# Density and volume per atom of crystals of space group P-43m

I calculated the density and volume per atom of 13 crystals of space group P-43m with SevenNet-l3i5, using SevenNet 0.13.0, and collected the results in the following table. The mean atomic mass followed from the formula and was therefore not one of the calculated results.

```
crystal,density (g/cm³),volume per atom (Å³),mean atomic mass (u)
Sc3GaN4,3.9,13.96,33
Al3GaP4,2.7,20.81,34
Si7Sn,3.0,22.05,39
Al3InP4,3.0,22.15,40
SiSn3C4,6.1,14.71,54
GaAl3As4,3.9,23.71,56
Zn4Se3O,5.2,20.44,64
GaIn3P4,4.5,24.95,67
ScCoTe,6.5,19.63,77
Be3CdTe4,5.1,26.23,81
Zn4Te3O,5.5,24.72,83
Ga3InSb4,5.4,31.32,101
Cd4TeSe3,5.4,31.40,102
```

The density ranged from 2.7 g/cm³ for Al3GaP4 to 6.5 g/cm³ for ScCoTe. When the crystals were compared, those with a higher density mostly also had a higher mean atomic mass. An exception to this was SiSn3C4: its density (6.1 g/cm³) was higher than that of Be3CdTe4 (5.1 g/cm³), but its mean atomic mass (54 u) was lower than that of Be3CdTe4 (81 u). Even with heavier atoms, Be3CdTe4 ended up less dense than SiSn3C4. The reason was the volume per atom, which was 26.23 Å³ for Be3CdTe4 and only 14.71 Å³ for SiSn3C4. The 3 crystals that contain aluminium had a mean density of 3.2 g/cm³, while the mean for the remaining crystals was 5.1 g/cm³.